**Table of work function and density of states near the Fermi level for films with (001) faces**

Calculations with PBEsol in Quantum ESPRESSO gave the work function and density of states near the Fermi level of 12 films with (001) faces, which the table reports. All calculations start from structures relaxed earlier with PBE.

```
crystal        crystal structure                     film  work function (eV)  DOS within 0.2 eV of the Fermi level (states/eV per atom)
HfN(001)               rock salt                   13.6 Å                2.45                                                        0.3
AlPt(001)                  P2_13                    9.8 Å                4.60                                                        0.3
Cu(001)                      fcc                   10.9 Å                4.66                                                        0.3
Al2CuAg2(001)                  –   9 Å, Ag at the surface                4.25                                                        0.3
NbC(001)               rock salt                   13.4 Å                3.83                                                        0.3
In2Au(001)                     –  14 Å, Au at the surface                4.83                                                        0.4
Zr2TiN3(001)              I4/mmm                   13.5 Å                2.30                                                        0.4
TiN(001)               rock salt                   12.7 Å                3.02                                                        0.4
NiSi(001)                      –  11 Å, Si at the surface                4.54                                                        0.4
In(001)                        –  12 Å, In at the surface                3.85                                                        0.5
HfNi4As2(001)                  –   8 Å, Ni at the surface                4.68                                                        0.8
Mo(001)                      bcc                    9.5 Å                3.94                                                        1.0
```

In2Au(001) shows the largest work function in the table, 4.83 eV. The smallest work function, 2.30 eV, belongs to Zr2TiN3(001). Ordering the crystals by density of states near the Fermi level gives no recognisable order in the work function. The mean work function is 2.59 eV among the 3 crystals that contain nitrogen and 4.35 eV among the others.